This memo covers 7 crystals of two elements. For each, shear modulus and elastic constant C13 were calculated with vdW-DF-C09, using SIESTA 5.4.2.

```json
[
  {"crystal": "CdCl2", "structure": "CdI2 type", "shear modulus (GPa)": 12.6, "C13 (GPa)": 15},
  {"crystal": "PtTe2", "structure": "CdI2 type", "shear modulus (GPa)": 30.1, "C13 (GPa)": 44},
  {"crystal": "BiSb", "structure": "R3m", "shear modulus (GPa)": 20.1, "C13 (GPa)": 25},
  {"crystal": "VS2", "structure": "CdI2 type", "shear modulus (GPa)": 43.4, "C13 (GPa)": 20},
  {"crystal": "RhW", "structure": "WC type", "shear modulus (GPa)": 115.8, "C13 (GPa)": 200},
  {"crystal": "AlN", "structure": "P-6m2", "shear modulus (GPa)": 34.8, "C13 (GPa)": 43},
  {"crystal": "SiO2", "structure": "I4_1/amd", "shear modulus (GPa)": 149.8, "C13 (GPa)": 135}
]
```

The trend is positive. Crystals whose shear modulus is higher usually show a higher elastic constant C13. An exception: VS2 has a higher shear modulus than PtTe2 (43.4 GPa, 30.1 GPa), but a lower elastic constant C13 (20 GPa, 44 GPa). The elastic constant C13 ranges from 15 GPa for CdCl2 to 200 GPa for RhW.